This table holds calculated change in volume per atom and distance to the site's neighbours for 10 lead-doped crystals. The method is MACE-MPA-0, and the program is MACE.

```
crystal      crystal structure                      defect  change in volume (%)  mean distance to neighbours (Å)
Si                     diamond  Pb-doped, cell of 54 atoms                 1.488                             2.60
AlCoCu            half-Heusler  Pb-doped, cell of 24 atoms                 3.322                             2.54
NaScO2                    R-3m  Pb-doped, cell of 28 atoms                 3.802                             2.37
GaSb               zinc blende  Pb-doped, cell of 32 atoms                 1.863                             2.92
AlGa3P2N2                 P3m1  Pb-doped, cell of 32 atoms                 4.303                             2.36
Al7Sb2P5                   R3m  Pb-doped, cell of 42 atoms                 2.086                             2.73
InAs                 rock salt  Pb-doped, cell of 32 atoms                 0.994                             2.96
Al2BP3                    P3m1  Pb-doped, cell of 24 atoms                 2.874                             2.61
Al2In2SbAs3                R3m  Pb-doped, cell of 32 atoms                 2.172                             2.83
ZnAl2O4                 spinel  Pb-doped, cell of 28 atoms                 5.417                             2.21
```

As distance to the site's neighbours rises, change in volume per atom mostly falls. Against this tendency, the distance to the site's neighbours of Pb-doped Al2In2SbAs3 exceeds that of Pb-doped Si (2.83 Å against 2.60 Å), while its change in volume per atom is larger: 2.172 % against 1.488 %.